### Crystals of three elements and their densities of states near the Fermi level

Calculations with PW91 in GPAW provided the densities of states near the Fermi level for the 10 crystals of three elements in the following table. Geometries come from an earlier relaxation with LDA. Unlike the other columns, the mean atomic mass follows from the formula alone and was not calculated.

| crystal | structure | DOS within 0.2 eV of the Fermi level (states/eV per atom) | mean atomic mass (u) |
|---|---|---|---|
| AlGaO3 | cubic perovskite | 0.40 | 28.94 |
| MgCuO2 | I4_1/amd | 0.40 | 29.96 |
| Si4GeC | Imm2 | 0.04 | 32.83 |
| ZrTiSi4 | Amm2 | 0.23 | 41.91 |
| Al4CuAg | I422 | 0.35 | 46.56 |
| Si2GeSn | Pmma | 0.11 | 61.88 |
| GaIn3P4 | I-43m | 0.35 | 67.26 |
| Si3Pb3C2 | P3m1 | 0.40 | 91.23 |
| Ni3Ag3Sn2 | Pmm2 | 0.57 | 92.14 |
| Si2Pb3C | I-4m2 | 0.21 | 114.96 |

- For density of states near the Fermi level, the extremes are Ni3Ag3Sn2 with 0.57 states/eV per atom and Si4GeC with 0.04 states/eV per atom.
- In this set of crystals, the mean atomic mass does not follow the density of states near the Fermi level in any clear way.
- The 5 crystals that contain silicon have a mean density of states near the Fermi level of 0.20 states/eV per atom, while the others average 0.41 states/eV per atom.